This table gives calculated density of states near the Fermi level, net spin moment per atom and work function for 8 films that contain phosphorus. The method is PBE, and the program is VASP. The structures used here come from an earlier relaxation with PBEsol.

| crystal | crystal structure | film | DOS within 0.2 eV of the Fermi level (states/eV per atom) | net moment per atom (μB) | work function (eV) |
|---|---|---|---|---|---|
| MnP(100) | – | 8 Å, P at the surface | 0.8 | 0.881 | 4.8 |
| Mn3AsP2(100) | – | 8 Å, As at the surface | 0.8 | 1.039 | 4.6 |
| Mn3P2Te(100) | – | 8 Å, Te at the surface | 0.7 | 1.145 | 4.4 |
| Mn3BP2(100) | – | 8 Å, B at the surface | 0.7 | 0.850 | 4.9 |
| BaMn2P2(101) | – | 11 Å, P at the surface | 0.7 | 0.746 | 3.9 |
| Ba3Mn6Sb2P4(101) | – | 11 Å, Sb at the surface | 0.6 | 0.701 | 4.2 |
| SrCo2P2(101) | I4/mmm | 10.6 Å | 0.6 | 0.000 | 4.4 |
| CrPdSbP(10-10) | – | 7 Å, P at the surface | 0.6 | 0.640 | 4.8 |

Of all entries, Mn3P2Te(100) shows the largest net spin moment per atom and SrCo2P2(101) the smallest net spin moment per atom. As a rule, though not without exceptions, a larger net spin moment per atom goes with a higher density of states near the Fermi level in this table. Mn3P2Te(100) and MnP(100) go against the tendency. With 1.145 μB against 0.881 μB, the net spin moment per atom of Mn3P2Te(100) is larger, while its density of states near the Fermi level, 0.7 states/eV per atom, is lower than that of MnP(100), 0.8 states/eV per atom.